**Computed volume per atom, basal-plane lattice thermal conductivity at 300 K and density for crystals of space group R-3m**

We calculated the volume per atom, basal-plane lattice thermal conductivity at 300 K and density of 14 crystals of space group R-3m with PET-OMat-S, running the calculations in UPET 0.3.1. The table gathers the results. The mean atomic mass was not calculated in the usual sense. You can get it from the formula alone.

```
crystal,mean atomic mass (u),volume per atom (Å³),basal-plane lattice thermal conductivity at 300 K (W/(m K)),density (g/cm³)
GaAgO2,52.4,12.511,15.46,6.955
ScAlN2,25.0,9.990,17.16,4.154
MgSiN2,20.1,8.595,43.36,3.884
MgSnN2,42.8,11.552,13.72,6.146
NaRhO2,39.5,11.128,42.64,5.890
B,10.8,7.228,105.60,2.483
GaSb,95.7,30.444,13.88,5.222
Li4NCl,12.9,12.684,2.80,1.685
B6As,20.0,9.306,114.81,3.563
NaBiTe2,121.8,33.662,1.01,6.008
CaCN2,20.0,14.913,12.41,2.230
B6O,11.6,7.387,217.63,2.597
KLaTe2,108.3,39.709,2.48,4.529
MgGeN2,31.2,9.706,17.94,5.344
```

There is a tendency here, though not a strict law. A higher basal-plane lattice thermal conductivity at 300 K generally goes with a smaller volume per atom. GaSb and Li4NCl run against this tendency. GaSb has the higher basal-plane lattice thermal conductivity at 300 K of the two (13.88 W/(m K) and 2.80 W/(m K)), while its volume per atom is larger (30.444 Å³ and 12.684 Å³). In MgSiN2 43.36 W/(m K), MgGeN2 17.94 W/(m K), MgSnN2 13.72 W/(m K), a single element is replaced by the next one down its group each time, and the basal-plane lattice thermal conductivity at 300 K goes down with each replacement.